The table below lists the formation energy, minimum optical phonon frequency and shear modulus of 13 crystals that contain tellurium, calculated with PET-OMat-S+D3(BJ) in UPET 0.3.1.

```
crystal            formation energy (eV/atom)  min. optical phonon at Γ (cm⁻¹)  shear modulus (GPa)
BiSbTe3 (P2/m)                          -0.17                            37.32                 16.4
Ga8Te2Se3S3 (Cm)                        -0.52                            40.93                 15.9
Hg5Te3Se2 (C2)                          -0.11                            20.26                 13.2
ScSb3Te2Se4 (Cm)                        -0.58                            41.40                 20.6
SnSb2Te2Se2 (R3m)                       -0.25                            32.45                 15.6
Bi3Sb3Te5Se4 (Cm)                       -0.23                            40.55                 17.0
MoTeSe (Pnma)                           -0.47                            22.85                 31.8
Sc4Te3S3 (Cm)                           -1.54                            47.83                 22.8
W2TeSe3 (Pmm2)                          -0.42                            20.98                 34.1
Zn5Te2SeS2 (Imm2)                       -0.60                            41.71                 26.4
In2BiSbTe6 (Cm)                         -0.21                            31.07                 11.2
Hg5Te4Se (I-4)                          -0.10                            22.18                 13.3
YInTe2Cl2 (Pc)                          -1.36                            36.28                  7.8
```

- Crystals with a higher formation energy tend to have a lower minimum optical phonon frequency.
- Not every pair fits. Take BiSbTe3 (formation energy -0.17 eV/atom, minimum optical phonon frequency 37.32 cm⁻¹) and MoTeSe (formation energy -0.47 eV/atom, minimum optical phonon frequency 22.85 cm⁻¹): BiSbTe3 has the higher formation energy, yet its minimum optical phonon frequency is higher.
- Comparing Ga8Te2Se3S3 with YInTe2Cl2 gives another case of this kind. Of the two, Ga8Te2Se3S3 has the higher formation energy (-0.52 eV/atom, compared with -1.36 eV/atom), yet its minimum optical phonon frequency (40.93 cm⁻¹) is higher than that of YInTe2Cl2 (36.28 cm⁻¹).
- If you split the table into the 3 crystals that contain sulfur and the rest, the mean formation energy is -0.89 eV/atom for the first group and -0.39 eV/atom for the second.
- The highest formation energy in the table belongs to Hg5Te4Se and the lowest formation energy to Sc4Te3S3.

Calculations of this kind do not tell us whether all of these crystals can be made. Some of them exist only on paper.